# Calculated elastic constant C12 and maximum atomic spin moment of crystals of space group Pm-3m

Here we compare 8 crystals of space group Pm-3m. For each, the table gives the elastic constant C12 and maximum atomic spin moment. These were calculated with PBE, using the unnamed plane-wave code.

```
crystal	C12 (GPa)	max. spin moment of an atom (μB)
LiNi3C	89	0.18
Co3HgC	139	0.41
Cr3InN4	128	2.52
Fe4N	133	2.99
Mn3GaP	-28	3.02
Eu3CoO4	57	6.41
SrEu3O4	45	6.60
GdB6	21	6.75
```

Look at the elastic constant C12 and the maximum atomic spin moment side by side. Where the elastic constant C12 is higher, the maximum atomic spin moment is mostly smaller. Fe4N and LiNi3C do not fit the tendency. Fe4N has a higher elastic constant C12 (133 GPa, against 89 GPa for LiNi3C). Its maximum atomic spin moment is larger all the same (2.99 μB, against 0.18 μB). SrEu3O4 and Mn3GaP give another counterexample. Here SrEu3O4 has a higher elastic constant C12 than Mn3GaP, at 45 GPa versus −28 GPa. But the maximum atomic spin moment of SrEu3O4 is larger, at 6.60 μB versus 3.02 μB. The range of the elastic constant C12 runs from −28 GPa for Mn3GaP to 139 GPa for Co3HgC.